Density of states near the Fermi level and net spin moment per atom across crystals that contain oxygen

For 11 crystals that contain oxygen, we calculated the density of states near the Fermi level and net spin moment per atom. The calculations used revPBE and were carried out in Quantum ESPRESSO 7.5. These calculations start from structures relaxed with PBE. The mean atomic mass is not a computed result. It follows directly from each formula.

| crystal | structure | mean atomic mass (u) | DOS within 0.2 eV of the Fermi level (states/eV per atom) | net moment per atom (μB) |
|---|---|---|---|---|
| MnIrBi2O6 | P4mm | 76.1 | 0.4 | 0.43 |
| SrRuO3 | Imma | 47.3 | 0.4 | 0.38 |
| BaSrRu2O6 | Imm2 | 52.3 | 0.4 | 0.38 |
| BaRu2PbO6 | Imm2 | 64.3 | 0.4 | 0.38 |
| FeIrBi2O6 | P4mm | 76.2 | 0.4 | 0.48 |
| Ti2NiCuO6 | R3 | 31.4 | 0.4 | 0.30 |
| NbVWO6 | Cm | 47.1 | 0.5 | 0.25 |
| Sr2HfRuO6 | P4/mmm | 55.1 | 0.5 | 0.00 |
| RuBiO3 | R3m | 71.6 | 0.5 | 0.16 |
| CoIrBi2O6 | P4mm | 76.5 | 0.7 | 0.33 |
| V3CrO6 | R3 | 30.1 | 1.3 | 0.12 |

Look down the table, and a pattern appears. A larger net spin moment per atom generally goes with a lower density of states near the Fermi level. The tendency does not hold for CoIrBi2O6 and NbVWO6. Of the two, CoIrBi2O6 has the larger net spin moment per atom, at 0.33 μB compared with 0.25 μB. But its density of states near the Fermi level of 0.7 states/eV per atom is higher than the 0.5 states/eV per atom of NbVWO6.